The maximum atomic spin moment and change in volume per atom of 7 point defects in crystals that contain boron follow. They were calculated with VASP, using r2SCAN.

```
crystal     crystal structure                      defect  max. spin moment of an atom (μB)  change in volume (%)
FeBO3                    R-3c                    12.5% Si                               4.2                   0.9
TiCrB4                 P6/mmm                       25% C                               2.9                  −0.4
AlMoB                    Cmcm  Mn-doped, cell of 30 atoms                               2.7                  −0.6
AlBO3                    R-3c                     4.17% P                               0.4                   5.3
GaBO3                    R-3c  Ge-doped, cell of 40 atoms                               0.4                   1.6
CsBe2BO3F2                R32  Cl-doped, cell of 36 atoms                               0.3                   3.2
BPO4                      I-4                      20% Zn                               0.1                   8.8
```

In most cases a larger maximum atomic spin moment goes with a smaller change in volume per atom. This is a tendency, not a law. An exception: FeBO3 with 12.5% Si has a larger maximum atomic spin moment than Mn-doped AlMoB (4.2 μB against 2.7 μB). Its change in volume per atom is larger all the same (0.9 % against −0.6 %). The largest change in volume per atom belongs to BPO4 with 20% Zn, at 8.8 %. The smallest change in volume per atom belongs to Mn-doped AlMoB, at −0.6 %.